# Results for bismuth-doped crystals that contain sulfur, maximum atomic spin moment, substitution energy and gap between filled and empty levels

Calculated maximum atomic spin moment, substitution energy and gap between filled and empty levels are given for 7 bismuth-doped crystals that contain sulfur. The calculations were done with PBEsol in VASP.

| crystal | crystal structure | defect | max. spin moment of an atom (μB) | substitution energy (eV) | gap between filled and empty levels (eV) |
|---|---|---|---|---|---|
| ZnAlGaS4 | I-4 | Bi-doped, cell of 35 atoms | 0.272 | 3.15 | 0.12 |
| Ga2TeS2 | I4_1md | Bi-doped, cell of 40 atoms | 0.373 | 1.19 | 0.52 |
| KLuS2 | C2/m | Bi-doped, −1.5% biaxial strain in the (10-10) plane, cell of 36 atoms | 0.315 | 4.66 | 0.00 |
| SnS2 | I-42d | Bi-doped, cell of 30 atoms | 0.127 | 1.60 | 0.20 |
| MgZn4Se4S | R3m | Bi-doped, cell of 30 atoms | 0.306 | 2.23 | 0.05 |
| Zn3CdSeS3 | R3m | Bi-doped, cell of 32 atoms | 0.252 | 2.44 | 0.00 |
| Cd2SeS | P3m1 | Bi-doped, cell of 36 atoms | 0.249 | 2.64 | 0.00 |

In most cases, a larger gap between filled and empty levels goes with a lower substitution energy. Exceptions may occur. Against this tendency, the substitution energy of Bi-doped ZnAlGaS4 (3.15 eV) is higher than that of Bi-doped Zn3CdSeS3 (2.44 eV), although Bi-doped ZnAlGaS4 has a larger gap between filled and empty levels (0.12 eV against 0.00 eV).